### Computed values of minimum optical phonon frequency, density, volume per atom and maximum zone-centre phonon frequency without LO shift for crystals of two elements

In the following table I have gathered the minimum optical phonon frequency, density, volume per atom and maximum zone-centre phonon frequency without LO shift of 9 crystals of two elements, which were obtained from PBEsol calculations carried out in VASP.

| crystal | structure | min. optical phonon at Γ (cm⁻¹) | density (g/cm³) | volume per atom (Å³) | max. phonon at Γ, no LO shift (cm⁻¹) |
|---|---|---|---|---|---|
| CO2 | C222_1 | −112.5 | 3.080 | 7.909 | 1257.1 |
| Ni3S2 | R32 | 193.8 | 6.204 | 12.858 | 368.0 |
| Li3In | I4/mmm | 156.6 | 3.145 | 17.906 | 367.2 |
| TaAl12 | Im-3 | 123.2 | 3.799 | 16.970 | 336.2 |
| Al3Ag | R-3m | 86.1 | 4.820 | 16.262 | 316.2 |
| NiSn | Pnma | 86.7 | 9.098 | 16.190 | 221.9 |
| Ta3Cu2 | I4/mmm | 98.7 | 14.512 | 15.331 | 202.6 |
| HfNb | P2_1/m | 68.8 | 11.655 | 19.334 | 187.8 |
| IrSn2 | fluorite | 145.2 | 11.151 | 21.326 | 152.3 |

The two ends of the range of volume per atom are IrSn2, with the largest volume per atom of 21.326 Å³, and CO2, with the smallest volume per atom of 7.909 Å³. In most cases, the crystals with a larger volume per atom are the ones whose maximum zone-centre phonon frequency without LO shift is lower, so the two properties tend to change in opposite directions. Not all crystals fit this pattern, as the case of Li3In and Ta3Cu2 shows: the volume per atom of Li3In is larger (17.906 Å³ against 15.331 Å³), while its maximum zone-centre phonon frequency without LO shift is higher (367.2 cm⁻¹ against 202.6 cm⁻¹).

The negative numbers in the phonon table should be read as imaginary frequencies. Where they appear, the structure is not stable in the form we calculated.